Minimum direct gap, mean nearest-neighbour distance, ionisation energy and surface energy in a set of films that contain tellurium

The 17 films that contain tellurium in the table below are compared by their minimum direct gap, mean nearest-neighbour distance, ionisation energy and surface energy, which were computed with VASP at the r2SCAN level.

| crystal | crystal structure | film | minimum direct gap (eV) | mean nearest-neighbour distance (Å) | ionisation energy (eV) | surface energy (J/m²) |
|---|---|---|---|---|---|---|
| TiRuTe(110) | half-Heusler | 10.7 Å | 0.391 | 2.5452 | 4.087 | 1.392 |
| Sn3Te2Se(11-20) | P-3m1 | 8.7 Å | 0.881 | 2.8661 | 4.691 | 0.207 |
| Ge6TeSe5(010) | Cm | 11.9 Å | 1.157 | 2.5276 | 5.132 | 0.305 |
| HgCdTe2(11-20) | P3m1 | 11.5 Å | 1.232 | 2.7976 | 5.378 | 0.176 |
| Cd2HgTe2Se(11-20) | P3m1 | 6.8 Å | 1.367 | 2.7085 | 5.496 | 0.247 |
| SnPb4Te3S2(11-20) | R-3m | 8.8 Å | 1.395 | 2.8703 | 4.799 | 0.203 |
| Pb2TeS(11-20) | R-3m | 8.9 Å | 1.556 | 2.8221 | 4.829 | 0.264 |
| Cd5TeSe2S2(100) | I-4m2 | 6.5 Å | 1.566 | 2.5802 | 5.523 | 0.393 |
| AuTeI(001) | P2_1/c | 7.1 Å | 1.625 | 2.6310 | 6.249 | 0.146 |
| CdHg2Te3(11-20) | P3m1 | 4.6 Å | 1.772 | 2.7633 | 5.343 | 0.155 |
| MgHgTeSe(11-20) | R3m | 8.9 Å | 1.822 | 2.6303 | 5.723 | 0.264 |
| Zn5TeSeS3(010) | Imm2 | 3.9 Å | 2.270 | 2.3056 | 5.332 | 0.350 |
| Cd4Te2SeS(11-20) | R3m | 4.4 Å | 2.367 | 2.6135 | 5.838 | 0.240 |
| Mg3Zn2CdTe6(10-10) | P31m | 13.4 Å | 2.446 | 2.6794 | 5.840 | 0.299 |
| ZnCdTeSe(11-20) | R3m | 4.3 Å | 2.491 | 2.4854 | 5.814 | 0.277 |
| Zn3Te2Se(11-20) | P3m1 | 4.3 Å | 2.885 | 2.4755 | 5.759 | 0.255 |
| MgTe(11-20) | wurtzite | 11.5 Å | 3.305 | 2.7512 | 6.137 | 0.357 |

There is a tendency in the table for a higher ionisation energy to go together with a larger minimum direct gap, even if not every crystal fits it. One exception can be seen when comparing AuTeI(001) with Zn3Te2Se(11-20). Although AuTeI(001) has the higher ionisation energy (6.249 eV against 5.759 eV), its minimum direct gap of 1.625 eV is smaller than that of Zn3Te2Se(11-20), which is 2.885 eV.

The 4 crystals that contain zinc have a mean minimum direct gap of 2.523 eV, compared with 1.572 eV for the rest. Of all the crystals in the table, MgTe(11-20) has the largest minimum direct gap at 3.305 eV, while TiRuTe(110) has the smallest minimum direct gap at 0.391 eV.